This section reports density of states near the Fermi level and maximum shift of a host atom of 12 point defects in crystals that contain germanium, computed with PBE in VASP.

\begin{tabular}{lrrrr}
\hline
crystal & crystal structure & defect & DOS within 0.4 eV of the Fermi level (states/eV per atom) & max. shift of a host atom (Å) \\
\hline
NiPd2IrGe2 & P-4m2 & Pd vacancy, cell of 23 atoms & 0.434 & 0.11 \\
GeSb2Te3Se & R3m & Sb interstitial, cell of 29 atoms & 0.440 & 0.74 \\
Si4GeC3 & Cm & C vacancy (site 3 of 3), cell of 31 atoms & 0.107 & 0.40 \\
Pt4Si3Ge & Pmc2\_1 & Si-on-Ge antisite, cell of 32 atoms & 0.264 & 0.10 \\
Si4GeSn2C5 & Pm & Si vacancy (site 2 of 4), cell of 23 atoms & 0.146 & 0.41 \\
Si5Ge2SnC4 & Cm & Si vacancy (site 1 of 5), cell of 23 atoms & 0.161 & 0.89 \\
W2SiGeO8 & Pmmm & O vacancy (next to 2 Si), cell of 35 atoms & 0.330 & 0.78 \\
Si8GeC7 & Pm & C vacancy (site 1 of 7), cell of 31 atoms & 0.098 & 0.24 \\
Pd6Si2Ge & P3 & N interstitial, cell of 28 atoms & 0.269 & 0.39 \\
Si2GeC & P3m1 & C-on-Si antisite (3-fold site), cell of 36 atoms & 0.237 & 0.34 \\
GePb & zinc blende & Ge vacancy, cell of 31 atoms & 0.373 & 0.45 \\
SnGeSiC & P3m1 & Sn interstitial, cell of 37 atoms & 0.159 & 2.03 \\
\hline
\end{tabular}

Sorting the crystals by maximum shift of a host atom gives no systematic ordering of the density of states near the Fermi level. For the 9 crystals in the table that contain silicon, the density of states near the Fermi level averages 0.197 states/eV per atom. The remaining crystals average 0.416 states/eV per atom. The Sb interstitial in GeSb2Te3Se has the highest density of states near the Fermi level in this set (0.440 states/eV per atom). The lowest value is that of the C vacancy in Si8GeC7 (0.098 states/eV per atom).